**Point defects in crystals that contain germanium: calculated substitution energy, distance to the site's neighbours and maximum gap near the Fermi level**

The table below lists the substitution energy, distance to the site's neighbours and maximum gap near the Fermi level of 11 point defects in crystals that contain germanium, which I calculated with HSE06 in the unnamed code.

| crystal | crystal structure | defect | substitution energy (eV) | mean distance to neighbours (Å) | max. gap near the Fermi level (eV) |
|---|---|---|---|---|---|
| GeS2 | I-42d | Si-doped, cell of 48 atoms | -1.0 | 2.1348 | 3.80 |
| Na2Ge3P3 | C2/m | Ba-doped, cell of 32 atoms | -0.3 | 3.4747 | 1.52 |
| Ag2HgGeTe3S | Cm | Se-doped, cell of 32 atoms | 0.0 | 2.5477 | 0.64 |
| Ag2GeS3 | Cmc2_1 | Sn-doped, cell of 36 atoms | 0.0 | 2.4127 | 1.62 |
| Zn2GeSnAs4 | I-4 | Pb-doped, cell of 40 atoms | 0.7 | 2.6809 | 0.74 |
| GeSe2 | I-42d | In-doped, cell of 48 atoms | 0.7 | 2.5854 | 2.52 |
| ZnGeO3 | R3c | Ga-doped, cell of 40 atoms | 0.9 | 1.9427 | 3.18 |
| Sc2Ge2O7 | C2/m | Sn-doped, cell of 33 atoms | 1.2 | 1.9322 | 5.89 |
| CdGeAs2 | I-42d | Ag-doped, cell of 40 atoms | 1.3 | 2.5776 | 0.32 |
| Cu2GeTeS2 | Imm2 | P-doped, cell of 30 atoms | 1.6 | 2.2644 | 0.86 |
| MgGeN2 | Pna2_1 | As-doped, cell of 32 atoms | 2.7 | 2.3633 | 3.11 |

The smallest maximum gap near the Fermi level belonged to Ag-doped CdGeAs2 (0.32 eV) and the largest maximum gap near the Fermi level to Sn-doped Sc2Ge2O7 (5.89 eV). The distance to the site's neighbours and the maximum gap near the Fermi level tended to move in opposite directions: where the distance to the site's neighbours was larger, the maximum gap near the Fermi level was mostly smaller. Ba-doped Na2Ge3P3 and Se-doped Ag2HgGeTe3S did not fit this. The distance to the site's neighbours of Ba-doped Na2Ge3P3 was larger (3.4747 Å against 2.5477 Å), but its maximum gap near the Fermi level was larger, 1.52 eV against 0.64 eV. Similar distance to the site's neighbours did not mean similar maximum gap near the Fermi level here: Ga-doped ZnGeO3 and Sn-doped Sc2Ge2O7 had 1.9427 Å and 1.9322 Å, but 3.18 eV and 5.89 eV.

For the defect energies, the defects were neutral and atoms were exchanged with the pure elements.